We calculate the band gaps of 13 crystals that contain sulfur with r2SCAN in VASP 6.6.1, and the following table reports the results. The geometries rest on PBEsol, with which we relax each crystal before the calculations reported here. The calculations do not produce the mean atomic mass. We obtain it from the formula.

\begin{tabular}{lrrr}
\hline
crystal & structure & band gap (eV) & mean atomic mass (u) \\
\hline
Na2S & P6\_3/mmc & 2.506 & 26.0 \\
ScS & rock salt & 0.000 & 38.5 \\
Mn3RuS8 & R-3 & 0.000 & 43.5 \\
Y2ZnS4 & spinel & 1.054 & 53.1 \\
CrCdS2 & R3m & 0.000 & 57.1 \\
CdZnS2 & P-6m2 & 1.104 & 60.5 \\
Zr2HfSnS8 & I-4 & 1.211 & 61.3 \\
TiPbSO2 & Pmm2 & 0.924 & 63.8 \\
WS3 & P6/mmm & 0.000 & 70.0 \\
Cd6TeS5 & P3m1 & 0.178 & 80.2 \\
Sn4Te3S5 & Cm & 0.000 & 84.8 \\
Cd2Hg2SeS3 & P3m1 & 0.188 & 100.1 \\
HgPbSeS & P3m1 & 0.725 & 129.7 \\
\hline
\end{tabular}

Across the table, the band gap and the mean atomic mass vary without a recognizable pattern.